Change in volume per atom and distance to the site's neighbours computed for point defects in crystals that contain cobalt

For 6 point defects in crystals that contain cobalt we compute the change in volume per atom and distance to the site's neighbours with PET-OMat-S, using UPET, and collect the results in the table below.

```
crystal     crystal structure                      defect  change in volume (%)  mean distance to neighbours (Å)
CrAl2FeCo4               R-3m                      25% Cd                 3.235                           2.5866
Co                   P6_3/mmc                      25% Fe                 1.954                           2.5172
VCoNiSi3                  R3m                    14.3% Ru                 1.541                           2.4212
Fe5Co2Ni3              P4/mmm                      20% Zn                 1.114                           2.5658
TaCo3              Cu3Au type  Hf-doped, cell of 32 atoms                 0.561                           2.6072
Co4Cu3                   P3m1                    12.5% Ni                -0.048                           2.5078
```

Among these crystals, Hf-doped TaCo3 has the largest distance to the site's neighbours, 2.6072 Å, and VCoNiSi3 with 14.3% Ru the smallest, 2.4212 Å. Knowing the distance to the site's neighbours of a crystal in this table tells little about its change in volume per atom.